### Computed density of states near the Fermi level and Fermi velocity of crystals that contain niobium

Here are 6 crystals that contain niobium with their density of states near the Fermi level and Fermi velocity, calculated with PBE using FLEUR. The crystal structures were relaxed with PBE+D3(BJ) before these calculations. Unlike the other columns, the mean atomic mass is simply worked out from the formula.

| crystal | structure | DOS within 0.2 eV of the Fermi level (states/eV per atom) | mean atomic mass (u) | mean Fermi velocity (×10⁵ m/s) |
|---|---|---|---|---|
| NbBiI | P3m1 | 1.1 | 143 | 2.80 |
| NbSbI | P3m1 | 0.9 | 114 | 3.40 |
| NbAsI | P3m1 | 0.8 | 98 | 3.60 |
| NbSe2 | R3m | 0.9 | 84 | 2.63 |
| NbPI | P3m1 | 1.0 | 84 | 3.01 |
| NbS2 | CdI2 type | 0.5 | 52 | 4.87 |

NbBiI has the highest density of states near the Fermi level in the table, at 1.1 states/eV per atom, and NbS2 the lowest, at 0.5 states/eV per atom. Crystals with a higher density of states near the Fermi level mostly have a lower Fermi velocity, though not in every case. Against this, NbPI has a higher density of states near the Fermi level than NbSe2 (1.0 states/eV per atom against 0.9 states/eV per atom), while its Fermi velocity is higher: 3.01 ×10⁵ m/s against 2.63 ×10⁵ m/s. With one element moving down its group, as in NbPI 1.0 states/eV per atom, NbAsI 0.8 states/eV per atom, NbSbI 0.9 states/eV per atom, NbBiI 1.1 states/eV per atom, the density of states near the Fermi level changes direction along the way.